The table lists the gap between filled and empty levels, distance to the site's neighbours, change in volume per atom and maximum atomic spin moment of 8 lead-doped crystals that contain sulfur. All values were calculated with PBEsol in VASP.

```
crystal    crystal structure                      defect  gap between filled and empty levels (eV)  mean distance to neighbours (Å)  change in volume (%)  max. spin moment of an atom (μB)
MnGa2S4                  I-4  Pb-doped, cell of 35 atoms                                      0.44                           2.6620                 2.772                               4.2
Na2Zn2S3              P2_1/c  Pb-doped, cell of 28 atoms                                      0.26                           2.9405                 0.630                               0.3
LiAlS2                   R3m  Pb-doped, cell of 28 atoms                                      0.02                           2.7584                 3.734                               0.2
NbCu3S4                P-43m  Pb-doped, cell of 32 atoms                                      0.09                           2.9267                 3.243                               0.2
GaCo3SnS2               R-3m  Pb-doped, cell of 28 atoms                                      0.00                           2.7270                 2.207                               0.1
LiCSN                 P6_3mc  Pb-doped, cell of 32 atoms                                      0.00                           2.3110                 6.996                               0.2
CrCuS2                   R3m  Pb-doped, cell of 28 atoms                                      0.27                           2.7823                 3.986                               2.8
Rb3InS3                 C2/m  Pb-doped, cell of 28 atoms                                      0.07                           2.6455                 1.887                               0.1
```

Crystals with a larger maximum atomic spin moment mostly have a larger gap between filled and empty levels as well. This is a tendency, not a strict rule. Pb-doped LiCSN is an exception. Its maximum atomic spin moment is larger than that of Pb-doped Rb3InS3 (0.2 μB against 0.1 μB). Yet its gap between filled and empty levels, 0.00 eV, is smaller than that of Pb-doped Rb3InS3, 0.07 eV.